# Computed surface energy and band gap for films that contain magnesium

Calculated values of surface energy and band gap for 9 films that contain magnesium are given below. All runs used r2SCAN in the unnamed code.

| crystal | crystal structure | film | surface energy (J/m²) | band gap (eV) |
|---|---|---|---|---|
| MgNb2S4(100) | Pnnm | 14.3 Å | 1.6 | 0.00 |
| MgZn4S5(11-20) | R3m | 5.8 Å | 0.6 | 3.24 |
| ScAlMgO4(11-20) | R3m | 8.2 Å | 1.4 | 4.30 |
| MgH2(001) | rutile | 13.5 Å | 0.8 | 3.98 |
| MgWO4(010) | P2/c | 17.3 Å | 0.7 | 3.91 |
| Mg2ZnSe2S(100) | Cmc2_1 | 18.5 Å | 0.5 | 3.21 |
| MgZn2Te3(100) | Imm2 | 10.9 Å | 0.3 | 2.44 |
| CaMg2Sb2(10-11) | P-3m1 | 10.6 Å | 0.8 | 1.28 |
| MgHgS2(010) | Cm | 8.2 Å | 0.4 | 2.20 |

Of the crystals in the table, MgNb2S4(100) had the highest surface energy (1.6 J/m²) and MgZn2Te3(100) the lowest surface energy (0.3 J/m²). In this table, knowing the band gap of a crystal said little about its surface energy. Mean surface energy: 0.5 J/m² for the 3 crystals that contain zinc, 0.9 J/m² for the others.